This table covers 14 crystals that contain selenium. The elastic constant C44, elastic constant C13, transverse speed of sound and mean nearest-neighbour distance shown for each were computed with r2SCAN, and the runs were done in the unnamed plane-wave code.

| crystal | C44 (GPa) | C13 (GPa) | transverse speed of sound (km/s) | mean nearest-neighbour distance (Å) |
|---|---|---|---|---|
| Hg3TeSeS (P3m1) | 11 | 33.5 | 1.327 | 2.6667 |
| Hg4SeS3 (P3m1) | 12 | 41.0 | 1.365 | 2.5796 |
| MgGaInSe4 (R3m) | 13 | 21.6 | 1.921 | 2.5237 |
| LiIn2BiSe2 (I-4m2) | 20 | 26.7 | 1.656 | 2.6517 |
| ZnIn2Se4 (I-4) | 26 | 26.6 | 1.912 | 2.5110 |
| Zn4SeS3 (P3m1) | 28 | 42.6 | 2.746 | 2.3457 |
| In2CuSbSe2 (I-4m2) | 28 | 44.0 | 1.943 | 2.5845 |
| Ga2CuAgSe4 (I-4) | 32 | 53.7 | 2.079 | 2.4508 |
| InCuSe2 (I-42d) | 33 | 52.0 | 2.023 | 2.4720 |
| AlGaIn2Se6 (P-6m2) | 34 | 37.5 | 2.094 | 2.5799 |
| SnPb2Se3 (P-3m1) | 45 | 38.9 | 2.023 | 3.0527 |
| Sn3SeS2 (P-3m1) | 48 | 42.8 | 2.427 | 2.9270 |
| Zr5Se4 (I4/m) | 53 | 60.8 | 2.321 | 2.7749 |
| Hf5Se4 (I4/m) | 70 | 73.9 | 2.196 | 2.7545 |

Of all the crystals listed, Zn4SeS3 has the highest transverse speed of sound (2.746 km/s) and Hg3TeSeS the lowest (1.327 km/s). The transverse speed of sound and the elastic constant C44 tend to move in the same direction here, so crystals with a higher transverse speed of sound generally have a higher elastic constant C44. One exception is Zn4SeS3, with a transverse speed of sound of 2.746 km/s and an elastic constant C44 of 28 GPa, compared with SnPb2Se3, with a transverse speed of sound of 2.023 km/s and an elastic constant C44 of 45 GPa. Its transverse speed of sound is higher, but its elastic constant C44 is lower.